For 11 crystals that contain tin, the table reports effective electron mass and refractive index. All entries come from PBE calculations run in VASP 6.6.1.

| crystal | electron mass (mₑ) | long-wavelength refractive index |
|---|---|---|
| BaCaSn2O6 (P4/mmm) | 0.172 | 2.151 |
| CaSnO3 (cubic perovskite) | 0.203 | 2.060 |
| CaCdSn2O6 (R3) | 0.250 | 2.097 |
| GeSnN2 (R3m) | 0.301 | 2.795 |
| SrSnO3 (Imma) | 0.346 | 2.128 |
| Rb2SnBr3Cl3 (Fmm2) | 0.469 | 1.726 |
| Sr2ZrSnO6 (I4/m) | 0.495 | 2.084 |
| Ba4SnPbO8 (P2/m) | 0.496 | 2.162 |
| Rb2SnF6 (P-3m1) | 0.705 | 1.450 |
| ZrHf2SnO8 (I-42m) | 0.864 | 2.272 |
| Hf2SiSnO8 (P2) | 1.649 | 2.117 |

Values of refractive index range from 1.450 for Rb2SnF6 up to 2.795 for GeSnN2. Sorted by refractive index, the crystals fall in no recognizable order of effective electron mass. Close in refractive index, at 2.097 and 2.117, the crystals CaCdSn2O6 and Hf2SiSnO8 still differ markedly in effective electron mass, with 0.250 mₑ and 1.649 mₑ.